# Minimum direct gaps in crystals that contain tin, computed values

Using VASP with r2SCAN+rVV10, minimum direct gaps were calculated for 16 crystals that contain tin. The table gives the results. Structures used here were first relaxed at the r2SCAN+D3(BJ) level. Mean atomic masses come from the formulas, not from the calculations.

```
crystal,structure,mean atomic mass (u),minimum direct gap (eV)
SnPbI6,R3,135.9,1.02
Pt3SnSe8,C2/m,111.3,0.69
Hf2Sn2Se5S3,Cm,90.5,1.44
SrSnBr4,P4/nmm,87.7,3.15
GeSnSe4,P2/m,84.5,0.52
Sn5Se7S3,P3m1,82.8,1.27
PtSn2Se2S4,C2/m,79.9,1.33
Pt2SnS6,C2/m,77.9,1.64
SnSeS,C2/m,76.6,1.39
CdSnO2,P4mm,65.8,1.18
Zr2Sn2SeS7,P3m1,60.3,1.52
MgSn5O6,P4mm,59.5,1.60
MgSn3O4,I4mm,55.6,1.86
ZnSnN2,Pna2_1,53.0,0.54
Sc2CdSnO6,P-3m1,41.7,0.78
SnF4,C2/c,38.9,3.54
```

The minimum direct gap ranges from 0.52 eV for GeSnSe4 to 3.54 eV for SnF4. The minimum direct gap and the mean atomic mass do not follow each other in any clear way here.